Collected below are the Fermi velocity and density of states near the Fermi level of 9 crystals that contain nickel, obtained from LAK calculations carried out with VASP 6.6.1. The structures used here are those obtained from a preceding relaxation with PBE.

| crystal | mean Fermi velocity (×10⁵ m/s) | DOS within 0.2 eV of the Fermi level (states/eV per atom) |
|---|---|---|
| Co2NiRu (P-6m2) | 2.98 | 1.002 |
| VNi2 (Immm) | 3.52 | 0.837 |
| CrFeNiPt (P4mm) | 3.47 | 0.707 |
| NiSb (P6_3/mmc) | 5.68 | 0.707 |
| CoNiCu (P3m1) | 4.13 | 0.689 |
| Fe2CoNi (P3m1) | 3.33 | 0.677 |
| Fe2NiCu (P3m1) | 3.71 | 0.636 |
| LiNiSn2 (P-3m1) | 7.48 | 0.426 |
| NiSi (P6_3/mmc) | 7.74 | 0.418 |

Crystals with a higher Fermi velocity tend to have a lower density of states near the Fermi level. A comparison of NiSb with Fe2CoNi runs the other way. With 5.68 ×10⁵ m/s against 3.33 ×10⁵ m/s, the Fermi velocity of NiSb is higher, while its density of states near the Fermi level, 0.707 states/eV per atom against 0.677 states/eV per atom, is higher. Of the crystals listed, NiSi has the highest Fermi velocity, at 7.74 ×10⁵ m/s, and Co2NiRu the lowest, at 2.98 ×10⁵ m/s.